Each of the 13 point defects in crystals that contain boron in this table has its outward shift of the neighbours and maximum atomic spin moment from a PBEsol calculation run in the unnamed code.

```
crystal          crystal structure                                                                              defect  mean outward shift of neighbours (Å)  max. spin moment of an atom (μB)
Sc3Al3GaIn4BN12                 P3                                          In vacancy (site 3 of 4), cell of 23 atoms                                 0.015                             0.582
BaInBO3F2                    P-62c                                                        Ba vacancy, cell of 47 atoms                                 0.133                             0.073
FeCo2NiB2                       Cm                                                 Co-on-Ni antisite, cell of 36 atoms                                -0.004                             1.856
FeNiB                         Ima2                                                 Ni-on-Fe antisite, cell of 24 atoms                                 0.002                             1.841
B3Sb2P                        P3m1  Sb vacancy (site 1 of 2), +1% biaxial strain in the (0001) plane, cell of 53 atoms                                 0.056                             0.179
Fe6Ge2B                      P-62m                                         Fe vacancy (13-fold site), cell of 26 atoms                                -0.030                             2.271
BC2N                        P222_1                N vacancy, −0.8% biaxial strain in the (010) plane, cell of 63 atoms                                 0.067                             0.176
FeNiB2                        Amm2                                           B vacancy (site 2 of 2), cell of 23 atoms                                -0.029                             1.061
Mg3BN3                      P4/mmm                                                         B vacancy, cell of 55 atoms                                 0.286                             0.372
NaMgBO3                       C2/c                                                         B vacancy, cell of 35 atoms                                -0.030                             0.814
B4C                           R-3m                                   B vacancy (next to 5 B and 1 C), cell of 59 atoms                                 0.071                             0.081
Fe2B                        I4/mcm                                                         B vacancy, cell of 23 atoms                                -0.015                             1.817
GaBO3                         R-3c                                                         B vacancy, cell of 39 atoms                                 0.040                             0.743
```

No other crystal in the table reaches the maximum atomic spin moment of the Fe vacancy in Fe6Ge2B, 2.271 μB, and none falls below that of the Ba vacancy in BaInBO3F2, 0.073 μB. Crystals with a larger maximum atomic spin moment tend to have a smaller outward shift of the neighbours.

The Co-on-Ni antisite in FeCo2NiB2 and the B vacancy in NaMgBO3 do not fit the pattern. The maximum atomic spin moment of the Co-on-Ni antisite in FeCo2NiB2, 1.856 μB, is larger than that of the B vacancy in NaMgBO3, 0.814 μB, but its outward shift of the neighbours is larger: -0.004 Å versus -0.030 Å. Comparing the Ni-on-Fe antisite in FeNiB with the B vacancy in FeNiB2 gives one more exception. The larger maximum atomic spin moment belongs to the Ni-on-Fe antisite in FeNiB, at 1.841 μB against 1.061 μB, but its outward shift of the neighbours of 0.002 Å is still larger than the -0.029 Å of the B vacancy in FeNiB2. Those that contain iron, 5 in all, reach a mean maximum atomic spin moment of 1.769 μB, while the remaining crystals average 0.378 μB.